Computed minimum direct gap and electron affinity across films with (010) faces

For each of 19 films with (010) faces, the table gives the minimum direct gap and electron affinity as calculated with r2SCAN in the unnamed plane-wave code. Each structure had first been relaxed with PBEsol.

```
crystal	crystal structure	film	minimum direct gap (eV)	electron affinity (eV)
Ba2LaTaO6(010)	C2/m	9.1 Å	2.603	2.6
GeTe2O6(010)	P2_1/c	10.3 Å	3.010	4.1
Si5Ge3C2(010)	Cm	3.5 Å	0.928	4.4
Mg5Se2S3(010)	Cm	8.2 Å	3.642	2.9
GeSn4Te2S3(010)	R3m	6.2 Å	0.581	4.1
ZnCd3HgTe5(010)	Cm	9.1 Å	1.707	3.7
Ga3AlN4(010)	Cm	7.9 Å	2.385	3.6
Zn5TeSe2S2(010)	Imm2	8.0 Å	2.016	3.4
SrCaCd4Sb4(010)	C2/m	7.0 Å	0.731	3.5
Al3SbAsP(010)	Cm	8.2 Å	1.539	4.2
HfTiO4(010)	Pc	4.9 Å	3.877	4.2
Ge4Sn2Te3Se3(010)	Cm	18.8 Å	0.585	4.1
NbAlO4(010)	Pnc2	4.6 Å	4.375	4.8
SnO2(010)	Pbca	14.5 Å	2.104	6.5
ZnBe2CdTe3Se(010)	Cm	4.1 Å	3.112	2.7
In2Ag3BiO6(010)	C2/m	10.2 Å	1.994	3.3
TiSiN2O(010)	Cc	11.6 Å	2.210	3.2
AlIn2Cu3O6(010)	C2/m	14.2 Å	0.506	3.6
Na2PbO2(010)	P2_12_12_1	13.5 Å	2.609	1.6
```

The largest electron affinity belongs to SnO2(010) and the smallest electron affinity to Na2PbO2(010). Sorting by minimum direct gap does not bring the electron affinity into any clear order. The 3 crystals that contain tin have a mean electron affinity of 4.9 eV, against 3.5 eV for the others.